Overview of crystals that contain oxygen with calculated mean nearest-neighbour distance and density

The values in this table come from LDA+U calculations in GPAW and cover the mean nearest-neighbour distance and density of 11 crystals that contain oxygen. The calculations do not produce the mean atomic mass. It comes directly from the chemical formula.

| crystal | structure | mean nearest-neighbour distance (Å) | mean atomic mass (u) | density (g/cm³) |
|---|---|---|---|---|
| Ba2NiWO6 | Fm-3m | 2.1067 | 61 | 8.10 |
| CoO | rock salt | 2.0775 | 37 | 6.94 |
| AlGaCu2O4 | P-3m1 | 1.8579 | 36 | 5.82 |
| LiNiO2 | P4/mmm | 1.8638 | 24 | 5.47 |
| Ba2ZnWO6 | Fm-3m | 2.1120 | 62 | 8.04 |
| FeH2O2 | P-3m1 | 1.2080 | 18 | 3.89 |
| LaScO3 | cubic perovskite | 2.1576 | 46 | 6.08 |
| Y2VPO8 | I-4m2 | 1.7274 | 32 | 4.42 |
| VAuO3 | R-3 | 1.8674 | 59 | 8.46 |
| LaTiO3 | cubic perovskite | 2.1002 | 47 | 6.68 |
| LiVO3 | R-3 | 1.7805 | 21 | 3.77 |

A higher density tends to go with a higher mean atomic mass in this table. The tendency does not hold between VAuO3 and Ba2ZnWO6: the density is 8.46 g/cm³ for VAuO3 and 8.04 g/cm³ for Ba2ZnWO6, but the mean atomic mass is 59 u for VAuO3 and 62 u for Ba2ZnWO6, so VAuO3 has the lower mean atomic mass. Although Ba2ZnWO6 has the heavier atoms, it has the lower density. The reason is the volume per atom: 12.80 Å³ for Ba2ZnWO6 against 11.61 Å³ for VAuO3. The extra room more than offsets the extra mass. Of all entries, VAuO3 reaches the highest density (8.46 g/cm³), while LiVO3 shows the lowest (3.77 g/cm³).